The following table contains calculated values of the Young's modulus and bulk modulus for 17 crystals that contain carbon. The calculations were performed in UPET with PET-OMAD-S.

| crystal | Young's modulus (GPa) | bulk modulus (GPa) |
|---|---|---|
| Si14GeC (P-42m) | 140 | 96.3 |
| Sr2CuCBr (P4/mmm) | 55 | 51.3 |
| Li4AlGa3C4 (P-43m) | 276 | 130.5 |
| Hf3Si5C8 (P-4) | 175 | 182.6 |
| ZrTa5C6 (P2/m) | 401 | 291.8 |
| Zr6CN3 (R3) | 271 | 175.6 |
| AlW4C3 (P6_3/mmc) | 263 | 242.5 |
| Zr3SnC4 (P-43m) | 109 | 142.8 |
| TaGaGeC (R3m) | 58 | 120.6 |
| VWCN (R3m) | 379 | 310.3 |
| Ta2NbCN2 (Amm2) | 409 | 287.2 |
| HfTi2CN2 (P3m1) | 409 | 249.5 |
| Nb4C3N2 (C2/m) | 384 | 228.8 |
| HfTa2NbC4 (Pmm2) | 396 | 279.8 |
| Hf4C3O (Cmmm) | 370 | 229.2 |
| TaNb3Si2C6 (P3m1) | 186 | 201.9 |
| GeSn2Pb4C (P3m1) | 22 | 38.4 |

In general, crystals with a higher bulk modulus also have a higher Young's modulus, although the relation is not strict. One exception is VWCN, compared with HfTi2CN2. Although the bulk modulus of VWCN is higher (310.3 GPa against 249.5 GPa), its Young's modulus (379 GPa) is lower than that of HfTi2CN2 (409 GPa). The bulk modulus ranges from 38.4 GPa for GeSn2Pb4C to 310.3 GPa for VWCN.